For 6 point defects in crystals that contain iron, the table gives the maximum atomic spin moment, change in volume per atom, distance to the site's neighbours and substitution energy as calculated with LDA in VASP.

```
crystal   crystal structure                      defect  max. spin moment of an atom (μB)  change in volume (%)  mean distance to neighbours (Å)  substitution energy (eV)
GeFe2O4              spinel  Sb-doped, cell of 28 atoms                              3.48                  3.31                           2.0276                     1.869
FeH2SO5                C2/c  Cl-doped, cell of 36 atoms                              3.42                  4.42                           1.6987                     3.906
FeCoC2O6                R-3  In-doped, cell of 40 atoms                              3.54                  2.85                           2.1325                    -1.133
Fe2SiO4              spinel   B-doped, cell of 28 atoms                              3.57                 -3.48                           1.4909                     1.440
CrAl2Fe              P4/mmm   W-doped, cell of 32 atoms                              2.17                  0.90                           2.7701                     0.301
Fe7Co                 Im-3m  Pt-doped, cell of 32 atoms                              2.18                  1.87                           2.4796                     0.194
```

A larger distance to the site's neighbours largely goes together with a smaller maximum atomic spin moment, though not for every pair of crystals. Compared with Cl-doped FeH2SO5, In-doped FeCoC2O6 has a larger distance to the site's neighbours (2.1325 Å against 1.6987 Å) but a larger maximum atomic spin moment (3.54 μB against 3.42 μB), contrary to the trend. With 3.57 μB, B-doped Fe2SiO4 tops the table in maximum atomic spin moment, and W-doped CrAl2Fe comes last with 2.17 μB.